**Crystals of space group I-4m2, minimum direct gap and volume per atom from calculation**

For 11 crystals of space group I-4m2, the minimum direct gap and volume per atom given below were calculated with rSCAN using GPAW.

| crystal | minimum direct gap (eV) | volume per atom (Å³) |
|---|---|---|
| AlGa2SbAs2 | 0.72 | 24.758 |
| Al2GaP3 | 2.17 | 20.501 |
| ZrHfO4 | 4.86 | 14.090 |
| AlGa2N3 | 2.92 | 11.256 |
| In3SbP2 | 0.29 | 28.528 |
| Al2InSbP2 | 1.32 | 24.873 |
| GaIn2As3 | 0.18 | 26.489 |
| AlB2As3 | 0.94 | 16.531 |
| AlB2N3 | 4.19 | 7.251 |
| Ga3Sb2As | 0.33 | 26.732 |
| ZrHfSe4 | 0.69 | 26.733 |

AlB2N3 has the smallest volume per atom (7.251 Å³), and In3SbP2 the largest (28.528 Å³). The volume per atom broadly runs against the minimum direct gap: crystals whose minimum direct gap is larger mostly have a smaller volume per atom. Although the minimum direct gap of ZrHfSe4 is larger than that of GaIn2As3 (0.69 eV against 0.18 eV), its volume per atom is larger (26.733 Å³ against 26.489 Å³).